The following table contains calculated values: the electronic permittivity and band gap of 12 crystals that contain oxygen, obtained with SOGGA in VASP 6.6.1.

| crystal | structure | electronic relative permittivity | band gap (eV) |
|---|---|---|---|
| Al2O3 | R-3c | 3.29 | 5.995 |
| SiO2 | rutile | 3.49 | 5.339 |
| HfSi3O8 | Immm | 3.98 | 3.515 |
| ZrHfSiGeO8 | I-4m2 | 4.25 | 4.887 |
| GeO2 | rutile | 4.38 | 1.647 |
| HfSiO4 | I4_1md | 4.38 | 3.255 |
| HfO2 | rutile | 4.74 | 3.897 |
| TeO3 | R-3c | 5.26 | 1.361 |
| LiTaO3 | cubic perovskite | 5.32 | 2.287 |
| RbTaO3 | cubic perovskite | 5.84 | 1.997 |
| TaAgO3 | cubic perovskite | 6.78 | 1.579 |
| LiNbO2 | P6_3/mmc | 8.53 | 1.675 |

The band gap ranges from 1.361 eV for TeO3 to 5.995 eV for Al2O3. A tendency can be seen in the table: a higher electronic permittivity mostly comes with a smaller band gap. An exception is LiTaO3. Its electronic permittivity of 5.32 exceeds the 4.38 of GeO2, but its band gap, 2.287 eV, is larger than that of GeO2, 1.647 eV. A mean band gap of 4.249 eV is found for the 4 crystals that contain silicon, compared with 2.555 eV for the rest.